### Table of lattice parameter b and lattice parameter c for crystals of space group Cmc2_1 that contain sulfur

This table contains 6 crystals of space group Cmc2_1 that contain sulfur. Their lattice parameter b and lattice parameter c were not taken from experiment but calculated with HSE06 in the unnamed code.

| crystal | b (Å) | c (Å) |
|---|---|---|
| Cu2SiS3 | 6.42 | 6.0581 |
| Mg2CdSeS2 | 7.15 | 6.6719 |
| Ag2SnSeS2 | 7.28 | 6.8699 |
| Mg2ZnSe2S | 7.09 | 6.5883 |
| Cu2GeSe2S | 6.72 | 6.3487 |
| CdHg2Se2S | 7.44 | 7.0237 |

The largest lattice parameter c in the table is found for CdHg2Se2S (7.0237 Å), the smallest for Cu2SiS3 (6.0581 Å). The lattice parameter b follows the lattice parameter c strictly: the two orderings of the crystals are the same throughout.